### Films that contain oxygen: electron affinity, ionisation energy and band gap

Here I have collected electron affinity, ionisation energy and band gap for 12 films that contain oxygen. All values were calculated with HSE06@PBE, using GPAW 26.7.0. All structures had first been relaxed using PBEsol.

| crystal | crystal structure | film | electron affinity (eV) | ionisation energy (eV) | band gap (eV) |
|---|---|---|---|---|---|
| BaO(110) | rock salt | 9.8 Å | 1.091 | 3.737 | 2.65 |
| La2SO2(11-20) | P-3m1 | 6.0 Å | 1.300 | 4.684 | 3.38 |
| BeO(110) | P4_2/mnm | 8.2 Å | 1.443 | 8.486 | 7.04 |
| Ba2YNbO6(110) | Fm-3m | 11.9 Å | 2.427 | 6.387 | 3.96 |
| Bi2O3(010) | P2_1/c | 12.1 Å | 2.669 | 5.858 | 3.19 |
| ZrSiO4(110) | I4_1/amd | 9.4 Å | 2.699 | 9.097 | 6.40 |
| SiO2(0001) | P3_221 | 16.4 Å | 4.002 | 9.735 | 5.73 |
| BaTaSbO6(11-20) | P312 | 8.1 Å | 4.363 | 8.540 | 4.18 |
| LaNbSi2O8(100) | I-4m2 | 3.4 Å | 4.449 | 7.938 | 3.49 |
| MgZn5O6(10-10) | P31m | 14.6 Å | 4.581 | 7.733 | 3.15 |
| YGaO3(001) | C2/m | 18.1 Å | 4.647 | 7.901 | 3.25 |
| SiGeO4(001) | P2_1 | 14.0 Å | 4.883 | 9.479 | 4.60 |

Of all entries, BeO(110) shows the largest band gap (7.04 eV) and BaO(110) the smallest (2.65 eV). In most pairs of crystals, the one with the higher ionisation energy also has the larger band gap. MgZn5O6(10-10) and La2SO2(11-20) go against this tendency. MgZn5O6(10-10) has the higher ionisation energy (7.733 eV against 4.684 eV), yet its band gap is smaller (3.15 eV against 3.38 eV). SiGeO4(001) likewise does not follow the pattern when set beside BeO(110). With 9.479 eV against 8.486 eV, its ionisation energy is higher, while its band gap is smaller: 4.60 eV for SiGeO4(001) and 7.04 eV for BeO(110). BeO(110) and BaTaSbO6(11-20) have nearly the same ionisation energy (8.486 eV and 8.540 eV), but their band gaps differ clearly, 7.04 eV against 4.18 eV.